# Computed band gap and formation energy across crystals that contain barium

The table lists the band gap and formation energy of 8 crystals that contain barium, calculated with PBEsol in VASP 6.6.1. Unlike the other columns, the mean atomic mass follows directly from the formula.

| crystal | structure | band gap (eV) | mean atomic mass (u) | formation energy (eV/atom) |
|---|---|---|---|---|
| BaSc2NbO6 | R32 | 0.000 | 41.6 | −2.93 |
| BaSrNbPbO6 | Pmmm | 0.000 | 62.1 | −2.45 |
| BaZrS3 | P6_3/mmc | 0.000 | 64.9 | −1.81 |
| Ba2NiMoSe6 | Fm-3m | 0.000 | 90.3 | −0.82 |
| Ba2LuCu3O7 | Pmmm | 0.000 | 57.9 | −1.92 |
| BaMnBiP | I4/mmm | 0.000 | 108.1 | −0.61 |
| BaMgZrHfO6 | Pmmm | 1.987 | 52.7 | −3.05 |
| BaHf2O5 | C2/m | 3.466 | 71.8 | −3.47 |

Of all entries, BaMnBiP reaches the highest formation energy (−0.61 eV/atom) and BaHf2O5 the lowest (−3.47 eV/atom). Crystals with a larger band gap mostly have a lower formation energy. A mean formation energy of −2.76 eV/atom holds for the 5 crystals that contain oxygen. The remaining ones average −1.08 eV/atom.